# Notes on formation energy, density and mean nearest-neighbour distance of crystals of space group P3m1

I used SIESTA with LDA to calculate the formation energy, density and mean nearest-neighbour distance of the 15 crystals of space group P3m1 in this table.

| crystal | formation energy (eV/atom) | density (g/cm³) | mean nearest-neighbour distance (Å) |
|---|---|---|---|
| YAlN2 | -1.7366 | 4.3 | 1.9663 |
| NbMoSeS3 | -1.1410 | 5.5 | 2.4447 |
| AlGe2SbS5 | -0.6212 | 4.3 | 2.5659 |
| Cd2PbSeS2 | -0.5226 | 5.7 | 2.5865 |
| MgZnTe2 | -0.5191 | 4.7 | 2.6717 |
| Zn3CdTe2S2 | -0.4326 | 5.3 | 2.4444 |
| Zn5CdTe3S3 | -0.4259 | 5.3 | 2.4350 |
| B2AsN | -0.1552 | 4.8 | 1.7139 |
| FeSnN2 | -0.0820 | 6.7 | 1.8935 |
| SiGe6Sn | 0.0472 | 5.1 | 2.4544 |
| Ge7Pb | 0.1265 | 6.0 | 2.4888 |
| SiSnPbC | 0.3807 | 7.8 | 2.4202 |
| NbSiSnC | 0.4843 | 6.5 | 2.2527 |
| GeSn2C | 0.6978 | 6.2 | 2.3186 |
| SiSn3C4 | 0.7864 | 6.3 | 1.9867 |

The formation energy ranges from -1.7366 eV/atom for YAlN2 to 0.7864 eV/atom for SiSn3C4. Sorting by density roughly sorts by formation energy too, since higher densities tend to come with higher formation energies. An exception is NbMoSeS3: its density is higher than that of B2AsN (5.5 g/cm³ against 4.8 g/cm³), yet its formation energy is lower (-1.1410 eV/atom against -0.1552 eV/atom). Likewise, Cd2PbSeS2 does not follow the trend when set against SiGe6Sn: with 5.7 g/cm³ its density is higher than the 5.1 g/cm³ of SiGe6Sn, and still its formation energy is lower (-0.5226 eV/atom vs. 0.0472 eV/atom).